**Computed net spin moment per atom, work function and surface energy of films with (111) faces**

Each row is one of 8 films with (111) faces. The columns hold net spin moment per atom, work function and surface energy. The values come from PBEsol calculations run in the unnamed code.

```
crystal        crystal structure    film  net moment per atom (μB)  work function (eV)  surface energy (J/m²)
AlFe3(111)            Cu3Au type   6.2 Å                      1.58                 5.0                  2.378
MnBe3(111)            Cu3Au type  11.2 Å                      0.09                 5.3                  2.776
GaFe3(111)            Cu3Au type   8.3 Å                      1.70                 4.9                  2.197
MnPt3(111)            Cu3Au type   6.7 Å                      1.11                 5.4                  2.042
Rb2OsBr6(111)              Fm-3m  11.9 Å                      0.22                 5.0                  0.077
GdPt3(111)            Cu3Au type   7.1 Å                      1.78                 4.5                  1.752
CeB6(111)                  Pm-3m   7.1 Å                      0.07                 4.2                  1.775
FeNi3(111)            Cu3Au type   8.1 Å                      1.18                 5.2                  2.381
```

- The net spin moment per atom ranges from 0.07 μB for CeB6(111) to 1.78 μB for GdPt3(111).
- The work functions and the net spin moments per atom in this table are not clearly related.
- The 3 crystals that contain iron have a mean net spin moment per atom of 1.49 μB. The others have a mean of 0.65 μB.